The table lists the minimum direct gaps of 6 crystals that contain titanium, calculated with WC in Elk. Before these calculations, each structure was relaxed with LDA. Mean atomic masses are taken from the formula and were not calculated.

```
crystal                    mean atomic mass (u)  minimum direct gap (eV)
MgTiO3 (P4mm)                              24.0                    3.169
TiO2 (Fd-3m)                               26.6                    3.377
SrTiO3 (cubic perovskite)                  36.7                    2.214
BaTiO3 (cubic perovskite)                  46.6                    1.899
BaTiO3 (P4mm)                              46.6                    2.086
PbTiO3 (P4mm)                              60.6                    1.872
```

The minimum direct gap ranges from 1.872 eV for PbTiO3 to 3.377 eV for TiO2. Crystals with a higher mean atomic mass mostly have a smaller minimum direct gap. One exception: TiO2 has a higher mean atomic mass than MgTiO3 (26.6 u against 24.0 u), while its minimum direct gap is larger (3.377 eV against 3.169 eV).